Here we turn to 13 crystals of space group C2/m that contain sulfur. Their longitudinal speed of sound, shear modulus and density, as listed in the table, come from calculations with PBEsol performed in VASP. Not all of these crystals need exist outside of calculation. Results of this kind leave open whether they can be made.

```
crystal      longitudinal speed of sound (km/s)  shear modulus (GPa)  density (g/cm³)
KHgS                                       2.85                   11            5.467
Pb4Te2SeS                                  3.27                   29            8.253
Pb4TeSe2S                                  3.31                   29            8.245
YTlTeS                                     3.34                   25            6.610
CdPbS2                                     3.89                   29            7.021
NaCu3S2                                    3.95                   17            4.837
Li2LuBiS4                                  4.04                   30            5.511
Ca2Mg4Te3S3                                4.53                   27            3.850
Na3Lu2YS6                                  4.60                   34            4.513
Na3LuY2S6                                  4.89                   33            3.902
La4SeSO4                                   5.30                   52            6.170
Ca6Si2SO                                   5.83                   23            2.418
Mg2ZnCdS4                                  5.85                   44            4.172
```

Of the crystals listed, Pb4Te2SeS has the highest density, at 8.253 g/cm³, and Ca6Si2SO the lowest, at 2.418 g/cm³. Crystals with a higher longitudinal speed of sound tend to have a lower density. Counter to this trend, the longitudinal speed of sound of CdPbS2 (3.89 km/s) is higher than that of KHgS (2.85 km/s), and yet the density of CdPbS2 (7.021 g/cm³) is higher than that of KHgS (5.467 g/cm³). Averaged over the 3 crystals that contain lead, the density is 7.840 g/cm³, whereas the others average 4.745 g/cm³.